With PBEsol in VASP 6.6.1, the lattice parameter a, minimum optical phonon frequency and elastic constant C11 were calculated for 17 crystals with the half-Heusler structure. The results are listed in the table.

```json
[
  {"crystal": "AlAgGe", "a (Å)": 6.1148, "min. optical phonon at Γ (cm⁻¹)": 116.38, "C11 (GPa)": 83.0},
  {"crystal": "NbRuSi", "a (Å)": 5.8551, "min. optical phonon at Γ (cm⁻¹)": 203.22, "C11 (GPa)": 253.7},
  {"crystal": "KAlSi", "a (Å)": 6.6637, "min. optical phonon at Γ (cm⁻¹)": 225.76, "C11 (GPa)": 92.8},
  {"crystal": "PtRhSi", "a (Å)": 5.6017, "min. optical phonon at Γ (cm⁻¹)": 212.97, "C11 (GPa)": 436.6},
  {"crystal": "YPdBi", "a (Å)": 6.6263, "min. optical phonon at Γ (cm⁻¹)": 130.67, "C11 (GPa)": 141.6},
  {"crystal": "NbNiSi", "a (Å)": 5.6260, "min. optical phonon at Γ (cm⁻¹)": 262.53, "C11 (GPa)": 289.3},
  {"crystal": "TiRhSb", "a (Å)": 6.0667, "min. optical phonon at Γ (cm⁻¹)": 208.73, "C11 (GPa)": 230.3},
  {"crystal": "CoPtSi", "a (Å)": 5.5310, "min. optical phonon at Γ (cm⁻¹)": 231.84, "C11 (GPa)": 375.9},
  {"crystal": "YRuBi", "a (Å)": 6.5744, "min. optical phonon at Γ (cm⁻¹)": 114.79, "C11 (GPa)": 167.2},
  {"crystal": "MnPtAs", "a (Å)": 5.9237, "min. optical phonon at Γ (cm⁻¹)": 172.60, "C11 (GPa)": 154.5},
  {"crystal": "TiGaAu", "a (Å)": 6.0149, "min. optical phonon at Γ (cm⁻¹)": 182.97, "C11 (GPa)": 173.1},
  {"crystal": "ZnAlAu", "a (Å)": 5.9912, "min. optical phonon at Γ (cm⁻¹)": 161.41, "C11 (GPa)": 121.7},
  {"crystal": "LiInC", "a (Å)": 5.3542, "min. optical phonon at Γ (cm⁻¹)": 381.90, "C11 (GPa)": 243.8},
  {"crystal": "BaICl", "a (Å)": 7.7980, "min. optical phonon at Γ (cm⁻¹)": 87.97, "C11 (GPa)": 42.8},
  {"crystal": "AlInSi", "a (Å)": 6.3728, "min. optical phonon at Γ (cm⁻¹)": 166.47, "C11 (GPa)": 58.4},
  {"crystal": "CePdSn", "a (Å)": 6.6226, "min. optical phonon at Γ (cm⁻¹)": 119.82, "C11 (GPa)": 158.8},
  {"crystal": "CoRuSi", "a (Å)": 5.4357, "min. optical phonon at Γ (cm⁻¹)": 244.25, "C11 (GPa)": 280.2}
]
```

At the top of the range in elastic constant C11 stands PtRhSi, with 436.6 GPa. At the bottom stands BaICl, with 42.8 GPa. On the whole, the elastic constant C11 is lower in crystals whose lattice parameter a is larger. The trend is not without exceptions. YRuBi is an exception. Its lattice parameter a is larger than that of ZnAlAu (6.5744 Å against 5.9912 Å). Yet its elastic constant C11, 167.2 GPa, is higher than that of ZnAlAu, 121.7 GPa. A mean elastic constant C11 of 322.3 GPa is obtained for the 3 crystals that contain platinum. The remaining crystals give 166.9 GPa.